For 16 crystals that contain silicon, the table gives the densities of states near the Fermi level. These are calculated values, obtained with v2-sregTM in VASP 6.6.1. The geometries used here come from an earlier relaxation with r2SCAN, not with the method that produced the tabulated values. No calculation is behind the mean atomic mass. It is fixed by the composition given in the formula.

| crystal | structure | DOS within 0.2 eV of the Fermi level (states/eV per atom) | mean atomic mass (u) |
|---|---|---|---|
| Co3Si | P6_3/mmc | 0.949 | 51.22 |
| AlMo4SiN2 | P-6m2 | 0.871 | 58.36 |
| TaRu3Si2 | P4/mmm | 0.541 | 90.05 |
| TiCoSiGe | Pmn2_1 | 0.538 | 51.88 |
| NbRu3Si2 | P4/mmm | 0.535 | 75.38 |
| Ti4AlSiN2 | P-6m2 | 0.451 | 34.32 |
| NbSi2 | Cmcm | 0.412 | 49.69 |
| ScAuSi | P-6m2 | 0.398 | 90.00 |
| BaPdSiGe2 | I4mm | 0.396 | 83.42 |
| Zr4AlSiN2 | P-6m2 | 0.395 | 56.00 |
| Nb4AlSiN2 | P-6m2 | 0.394 | 56.84 |
| Ru3MoSi2 | P4/mmm | 0.379 | 75.89 |
| Ru3WSi2 | P4/mmm | 0.356 | 90.54 |
| TiSi | Pnma | 0.293 | 37.98 |
| PtSi4 | Ccce | 0.101 | 61.48 |
| MoSi2 | I4/mmm | 0.077 | 50.71 |

Of all entries, Co3Si has the highest density of states near the Fermi level (0.949 states/eV per atom) and MoSi2 has the lowest density of states near the Fermi level (0.077 states/eV per atom). Knowing the density of states near the Fermi level of a crystal here tells you little about its mean atomic mass, because the two do not track each other in any clear way. A similar density of states near the Fermi level does not guarantee a similar mean atomic mass. Compare BaPdSiGe2 (0.396 states/eV per atom, 83.42 u) with Nb4AlSiN2 (0.394 states/eV per atom, 56.84 u).